# Band gaps of crystals of space group P2_1/c

The calculations cover 10 crystals of space group P2_1/c. They were run with HSE06@PBE in GPAW. The table collects the resulting band gaps. Before these calculations, all structures had been relaxed with PBE. The column for mean atomic mass comes from the chemical formula alone.

| crystal | mean atomic mass (u) | band gap (eV) |
|---|---|---|
| ZnGeN2 | 42 | 2.77 |
| Y2ZrHgO6 | 57 | 3.86 |
| Y2ZrZnO6 | 43 | 5.00 |
| Y2ZrCdO6 | 48 | 3.45 |
| Na2ZnO2 | 29 | 3.05 |
| SnPSe3 | 77 | 1.91 |
| KAs2HO6 | 29 | 4.57 |
| SiPSe3 | 59 | 2.08 |
| LuTaO4 | 70 | 5.74 |
| BaBeS4 | 46 | 1.65 |

In this table, knowing the mean atomic mass of a crystal tells us little about its band gap. The band gap is largest for LuTaO4 (5.74 eV). It is smallest for BaBeS4 (1.65 eV).